## Lattice parameter a and minimum direct gap in crystals of space group Fd-3m that contain oxygen

Calculations with LAK in VASP give the lattice parameter a and minimum direct gap shown here. The set holds 11 crystals of space group Fd-3m that contain oxygen. The calculations do not give the mean atomic mass. It follows directly from the formula.

| crystal | mean atomic mass (u) | a (Å) | minimum direct gap (eV) |
|---|---|---|---|
| SiO2 | 20.03 | 7.391 | 5.6 |
| GeO2 | 34.88 | 7.945 | 3.8 |
| RbAlO2 | 36.11 | 8.036 | 4.3 |
| CsAlO2 | 47.97 | 8.160 | 5.5 |
| TiO2 | 26.62 | 8.412 | 3.9 |
| LiTaO3 | 47.18 | 10.396 | 3.5 |
| Ti2Bi2O7 | 56.88 | 10.420 | 3.2 |
| NaTaO3 | 50.39 | 10.459 | 3.4 |
| KTaO3 | 53.61 | 10.640 | 3.9 |
| Sn2Bi2O7 | 69.76 | 10.701 | 3.7 |
| TaTlO3 | 86.67 | 10.767 | 1.5 |

The largest lattice parameter a belongs to TaTlO3 (10.767 Å). The smallest lattice parameter a belongs to SiO2 (7.391 Å). Look at lattice parameter a and mean atomic mass side by side. A larger lattice parameter a usually comes with a higher mean atomic mass. One exception is TiO2 compared with RbAlO2. The lattice parameter a of TiO2 is larger (8.412 Å against 8.036 Å). Its mean atomic mass, 26.62 u, is still lower than the 36.11 u of RbAlO2.